# Computed band gap and effective electron mass of crystals of space group Cmm2

I ran LDA calculations in SIESTA 5.4.2 for 7 crystals of space group Cmm2, and the table collects the resulting band gap and effective electron mass. Before these calculations, the structures had been relaxed with a different method, PBEsol. The mean atomic mass is listed for reference. It is fixed by the formula rather than computed.

```
crystal      band gap (eV)  mean atomic mass (u)  electron mass (mₑ)
Na2Cd3Se2S2            1.0                 67.25               0.126
Si2GeSnO8              2.2                 31.29               0.312
YScSi3N4O3             2.4                 26.85               1.160
HfGe2SnO8              1.5                 47.54               0.267
Ti2GeSnO8              1.4                 34.59               1.353
HfSiSn2O8              1.8                 47.67               0.311
Zr2GeSnO8              2.3                 41.81               0.679
```

If you compare effective electron masses and mean atomic masses, the crystals with the larger effective electron masses mostly have the lower mean atomic masses. An example that does not fit is Ti2GeSnO8 against Si2GeSnO8: 1.353 mₑ against 0.312 mₑ in effective electron mass, but 34.59 u against 31.29 u in mean atomic mass, so the mean atomic mass of Ti2GeSnO8 is higher.